**Density, mean nearest-neighbour distance and band gap of crystals of space group R-3**

Below are density, mean nearest-neighbour distance and band gap for 10 crystals of space group R-3. The values come from PBE calculations run in GPAW. No calculation went into the mean atomic mass. It is taken from the formula. Compared with measurement, PBE usually gives smaller band gaps. Whether every one of these crystals can be made is not shown by such calculations. Some are known only on paper.

```
crystal     density (g/cm³)  mean nearest-neighbour distance (Å)  mean atomic mass (u)  band gap (eV)
FeCo3Te8               8.34                               2.5837                 104.5            0.0
Ni5CuSe6               7.29                               2.4944                  69.2            0.0
ZnIn2GeO6              6.66                               1.9911                  46.4            1.2
MnSnO3                 5.94                               2.0810                  44.3            0.0
Na2TaNbO6              5.68                               2.0801                  41.6            2.3
CsAsF6                 3.54                               1.9594                  40.2            5.1
Si3Ge                  3.38                               2.3714                  39.2            0.0
WSO6                   6.30                               1.6909                  39.0            1.9
Ba2MgB6O12             3.67                               1.5302                  26.5            5.2
MgSnB2O6               4.37                               1.5320                  26.1            3.7
```

As a rule, where the density is higher, the mean atomic mass is higher too. The tendency does not always hold. For MgSnB2O6, the density is higher than for Si3Ge (4.37 g/cm³ against 3.38 g/cm³), and still its mean atomic mass is lower (26.1 u against 39.2 u). Si3Ge is less dense than MgSnB2O6 even though its atoms are heavier. They take up more room: 19.292 Å³ per atom against 9.915 Å³. Density is mean atomic mass over volume per atom, so this accounts for the difference. The same break shows for WSO6 against Na2TaNbO6. With the higher density, 6.30 g/cm³ against 5.68 g/cm³, WSO6 still has a mean atomic mass that is lower, 39.0 u against 41.6 u. The heavier atoms of Na2TaNbO6 would raise its density, but they take up more room: 12.156 Å³ per atom, versus 10.271 Å³ for WSO6. Since density is mean atomic mass over volume per atom, this is what makes Na2TaNbO6 the less dense crystal. FeCo3Te8 has the highest density in the table, 8.34 g/cm³. Si3Ge has the lowest, 3.38 g/cm³.